Each of the 13 crystals of space group R3m in the table has its elastic constant C12, density and shear modulus from a calculation with PET-OMat-S, run in UPET.

\begin{tabular}{lrrr}
\hline
crystal & C12 (GPa) & density (g/cm³) & shear modulus (GPa) \\
\hline
Sc2Ga2InN5 & 139.1 & 6.18 & 80 \\
GaIn4N5 & 82.3 & 6.53 & 60 \\
TaNbSiC & 130.0 & 9.14 & 39 \\
Au3Pt4 & 165.9 & 19.71 & 31 \\
LaCu4Pd & 90.4 & 8.49 & 29 \\
FeCo2Pd2 & 125.5 & 9.85 & 27 \\
Ga6InSb4As3 & 28.5 & 5.23 & 27 \\
Al5Bi2Sb3 & 27.1 & 4.84 & 26 \\
Al6InSb7 & 29.6 & 4.31 & 26 \\
Mg2Zn5CdSe8 & 37.4 & 4.61 & 22 \\
ZrWSiN & 145.5 & 9.10 & 18 \\
MgCd3SeS3 & 41.3 & 4.24 & 17 \\
HfGe2Sn & 41.5 & 6.21 & 9 \\
\hline
\end{tabular}

The highest density belongs to Au3Pt4 (19.71 g/cm³), the lowest density to MgCd3SeS3 (4.24 g/cm³). The elastic constant C12 and the density tend to rise together: a higher elastic constant C12 usually comes with a higher density. Compare Sc2Ga2InN5 with LaCu4Pd: a higher elastic constant C12 for Sc2Ga2InN5 (139.1 GPa against 90.4 GPa) comes with a lower density (6.18 g/cm³ against 8.49 g/cm³). Another exception: MgCd3SeS3 has a higher elastic constant C12 than Ga6InSb4As3 (41.3 GPa against 28.5 GPa), yet its density is lower, 4.24 g/cm³ compared with 5.23 g/cm³. Averaged over the 3 crystals that contain antimony, the density is 4.79 g/cm³. For the remaining crystals it is 8.41 g/cm³.